**Calculated mean nearest-neighbour distance and density for crystals that contain yttrium**

The table below gives the mean nearest-neighbour distance and density of 11 crystals that contain yttrium, calculated with PET-OMat-S in UPET. The column for mean atomic mass follows from each formula alone and is independent of the calculations.

```
crystal           mean atomic mass (u)  mean nearest-neighbour distance (Å)  density (g/cm³)
GdY (WC type)                    123.1                                 3.58            6.201
Y2Si (R-3m)                       68.6                                 2.84            3.818
YAlAs2 (P4/mmm)                   66.4                                 2.81            4.871
LaYRu6Si4 (Pmmm)                  78.9                                 2.57            7.922
HoYN2 (P4/mmm)                    70.5                                 2.44            8.006
YP6 (Pm-3m)                       39.2                                 2.33            2.476
YAl2InN4 (Pmmm)                   39.2                                 2.24            5.622
YMg2B6 (Cmmm)                     22.5                                 2.05            3.548
Y2ScAlO6 (Fm-3m)                  34.6                                 2.04            4.997
YMg2VO6 (Cc)                      28.4                                 1.92            3.681
YInBN3 (I4mm)                     42.8                                 1.69            5.393
```

The density and the mean atomic mass broadly rise together: entries whose density is higher mostly have a mean atomic mass that is higher too. One departure from the trend involves YAl2InN4 and Y2Si. The density is 5.622 g/cm³ for YAl2InN4 and 3.818 g/cm³ for Y2Si, whereas the mean atomic mass is 39.2 u and 68.6 u respectively, so the mean atomic mass of YAl2InN4 is lower despite its higher density. Y2Si has heavier atoms than YAl2InN4, yet each occupies 29.848 Å³ on average against 11.583 Å³. This larger volume per atom accounts for its lower density. In terms of density, HoYN2 (8.006 g/cm³) and YP6 (2.476 g/cm³) mark the two ends of the range. Splitting the table, the 3 entries that contain nitrogen average 6.340 g/cm³ in density, compared with 4.689 g/cm³ for the others.